### Surface energy, band gap and work function of films that contain phosphorus

For this exercise we take 15 films that contain phosphorus and tabulate their surface energy, band gap and work function, values that were calculated with PBEsol using VASP.

| crystal | crystal structure | film | surface energy (J/m²) | band gap (eV) | work function (eV) |
|---|---|---|---|---|---|
| Ca3Ag3AsP2(10-10) | P-62m | 6.0 Å | 1.12 | 0.00 | 2.8 |
| MgNi2P(100) | Pnma | 9.6 Å | 1.64 | 0.00 | 3.5 |
| NbP2(100) | C2/m | 11.6 Å | 2.43 | 0.00 | 3.7 |
| CeIr2P2(100) | P4/nmm | 6.2 Å | 1.62 | 0.00 | 4.0 |
| TaNbP2(11-20) | P-6m2 | 6.6 Å | 2.69 | 0.00 | 4.2 |
| Nb2MnCrP2(100) | Pmn2_1 | 7.0 Å | 2.78 | 0.00 | 4.3 |
| CrP2(100) | C2/m | 14.1 Å | 1.72 | 0.00 | 4.6 |
| RuAsP(100) | Pmn2_1 | 5.8 Å | 1.85 | 0.00 | 4.7 |
| LiCrPBr(11-20) | P3m1 | 3.5 Å | 0.56 | 0.00 | 4.7 |
| Ni2AsP(11-20) | P-6m2 | 3.5 Å | 0.82 | 0.00 | 4.8 |
| AsP(11-20) | R3m | 21.8 Å | 0.80 | 0.00 | 4.9 |
| RuP2(100) | Pnnm | 10.2 Å | 2.75 | 0.00 | 5.0 |
| AlGaSbP(11-20) | R3m | 6.3 Å | 0.64 | 0.00 | 5.0 |
| Ni2P(10-10) | P-62m | 20.1 Å | 1.46 | 0.00 | 5.0 |
| BP(110) | zinc blende | 4.8 Å | 2.21 | 0.00 | 6.0 |

Of all the crystals in the table, Nb2MnCrP2(100) has the highest surface energy, 2.78 J/m², and LiCrPBr(11-20) the lowest, 0.56 J/m². In this set of crystals, knowing the work function tells us little about the surface energy. Taking the 3 crystals that contain niobium as one group, we find a mean surface energy of 2.63 J/m², and for all other crystals 1.43 J/m².